Calculated formation energy and mean nearest-neighbour distance of crystals that contain titanium

For 11 crystals that contain titanium, we calculated formation energy and mean nearest-neighbour distance with r2SCAN in the unnamed code. The results are in the table. The column with mean atomic mass needs no calculation. The formula fixes it.

```
crystal                    formation energy (eV/atom)  mean nearest-neighbour distance (Å)  mean atomic mass (u)
TiVS4 (I4_1md)                                 -1.133                               2.3029                 37.84
Ti3WSi2Ge2 (Pmmm)                              -0.286                               2.5771                 66.11
TiPbS3 (cubic perovskite)                      -0.963                               2.5769                 70.25
TiVC (P4/nmm)                                  -0.679                               2.0173                 36.94
TiAl4Cu (I4/mmm)                               -0.024                               2.6336                 36.56
TiTaV2Si4 (Pmm2)                               -0.334                               2.5514                 55.38
Ti2AlAuO6 (P4/mmm)                             -2.018                               2.0232                 41.57
Ti2SnPbO6 (I4mm)                               -2.512                               1.9621                 51.76
CaTiS3 (I4/mcm)                                -1.761                               2.4998                 36.83
TiPd2 (Immm)                                   -0.662                               2.6754                 86.90
TiTaW2Si4 (Pmm2)                               -0.189                               2.5574                 88.60
```

In mean nearest-neighbour distance, Ti2SnPbO6 sits at the bottom with 1.9621 Å. TiPd2 sits at the top with 2.6754 Å. A larger mean nearest-neighbour distance tends to go with a higher formation energy.

The trend fails for CaTiS3 and TiVC. CaTiS3 has the larger mean nearest-neighbour distance of the two, 2.4998 Å against 2.0173 Å. Still, its formation energy is lower, at -1.761 eV/atom against -0.679 eV/atom. TiPd2 and TiTaW2Si4 break the trend too. The mean nearest-neighbour distance is 2.6754 Å for TiPd2 and 2.5574 Å for TiTaW2Si4, so it is larger for TiPd2. The formation energy is -0.662 eV/atom for TiPd2 and -0.189 eV/atom for TiTaW2Si4, so TiPd2's formation energy is lower. Compare TiVC and Ti2AlAuO6. Their mean nearest-neighbour distance is almost the same, 2.0173 Å and 2.0232 Å, but the formation energy differs: -0.679 eV/atom against -2.018 eV/atom.